Calculated defect formation energy, outward shift of the neighbours and maximum shift of a host atom of point defects in crystals that contain indium

Ran 8 point defects in crystals that contain indium in VASP with r2SCAN. The table lists the resulting defect formation energy, outward shift of the neighbours and maximum shift of a host atom.

| crystal | crystal structure | defect | defect formation energy (eV) | mean outward shift of neighbours (Å) | max. shift of a host atom (Å) |
|---|---|---|---|---|---|
| InCuGeSe4 | I-4 | In vacancy, cell of 34 atoms | 3.55 | -0.178 | 0.19 |
| InAlN2 | P3m1 | In vacancy, cell of 35 atoms | 5.89 | 0.040 | 0.22 |
| Al2GaInP4 | R3m | Ga vacancy, cell of 31 atoms | 4.58 | 0.018 | 0.05 |
| YIn3N4 | Pm-3m | N vacancy (next to 4 In and 2 Y), cell of 31 atoms | 1.86 | 0.027 | 0.06 |
| InAg3 | P-3m1 | Ag-on-In antisite, cell of 36 atoms | -0.07 | -0.030 | 0.05 |
| YSc3In2N6 | Amm2 | N vacancy (next to 1 In and 5 Sc), cell of 23 atoms | 3.76 | 0.041 | 0.36 |
| In4AsP3 | I-42m | As vacancy, cell of 31 atoms | 3.06 | -0.221 | 0.23 |
| AlInSbP | Pmm2 | Al vacancy, cell of 31 atoms | 3.21 | -0.214 | 0.47 |

Maximum shift of a host atom shows no clear dependence on defect formation energy in these rows.

The defects are neutral. Their energies are for atoms exchanged with the pure elements.